Sheets that contain tin: band gap, ionisation energy and electron affinity

Here are band gap, ionisation energy and electron affinity for 8 sheets that contain tin. The calculations used r2SCAN+rVV10 and were carried out in VASP. The input structures had been relaxed with r2SCAN+D3(BJ).

```
crystal          form  band gap (eV)  ionisation energy (eV)  electron affinity (eV)
SnO          3 layers            0.6                   4.438                     3.8
ZrSn3S8  single layer            1.1                   6.961                     5.8
ZrSnS4   single layer            0.6                   6.913                     6.3
GeSnSe4      2 layers            0.3                   6.066                     5.7
PtSn2S6      2 layers            1.7                   6.610                     4.9
HfSnS4       2 layers            0.6                   6.923                     6.3
BaSnF4   single layer            4.5                   5.935                     1.4
SnF4         3 layers            4.4                  11.325                     6.9
```

The ionisation energy ranges from 4.438 eV for SnO to 11.325 eV for SnF4. A larger electron affinity tends to go with a higher ionisation energy. ZrSnS4 and ZrSn3S8 run against this tendency. The electron affinity of ZrSnS4 is larger, at 6.3 eV against 5.8 eV. Yet its ionisation energy is lower, at 6.913 eV against 6.961 eV.